Calculations with PBE in the unnamed code gave the Debye temperature and band gap shown here. The table contains 11 crystals of space group C2.

| crystal | elastic Debye temperature (K) | band gap (eV) |
|---|---|---|
| ZnHg2Se3 | 123 | 1.0 |
| ZnHg2Te3 | 124 | 0.6 |
| Ge3SnF8 | 154 | 3.8 |
| Ge2SnO6 | 264 | 2.5 |
| Nb2ZnCdO7 | 275 | 3.2 |
| Ta4AsP3 | 419 | 0.0 |
| Sc4SeS2O3 | 444 | 1.1 |
| Ta3NbP4 | 459 | 0.0 |
| TaNb3P4 | 515 | 0.0 |
| ScGaSi2O7 | 632 | 4.0 |
| TaNb3N4 | 729 | 0.4 |

The Debye temperature varies without a clear pattern when the crystals are compared by band gap. Whether all of these crystals can be produced is not settled by these calculations. Some are known only as computed structures.